Calculations with PBE in VASP 6.6.1 give the density and volume per atom of 11 crystals that contain hydrogen, collected in the table. The column of mean atomic mass is derived from the formula alone.

```
crystal	structure	density (g/cm³)	volume per atom (Å³)	mean atomic mass (u)
LiH2	I4/m	0.4	11.3	3
NaH	WC type	1.4	14.2	12
AlB2H2	Immm	2.2	7.7	10
WHCl6	Fm-3m	2.8	29.2	50
ZrHCl4	F-43m	3.2	20.1	39
MoH4	P-1	3.6	9.2	20
CuH2	P4_2/mcm	4.2	8.7	22
MgRh2H2	P4/mmm	5.5	14.0	46
InH	R-3m	6.0	15.9	58
TaH3Br	Pm-3m	7.9	11.0	53
TaH4	F-43m	10.5	5.9	37
```

TaH4 has the highest density in the table at 10.5 g/cm³, while LiH2 has the lowest at 0.4 g/cm³. Crystals with a higher mean atomic mass tend to have a higher density as well. WHCl6 departs from this trend: its mean atomic mass of 50 u exceeds the 22 u of CuH2, yet its density of 2.8 g/cm³ is lower than the 4.2 g/cm³ of CuH2. Heavier atoms would raise the density of WHCl6, but they occupy 29.2 Å³ each, compared with 8.7 Å³ in CuH2. The larger volume per atom makes WHCl6 the less dense of the two.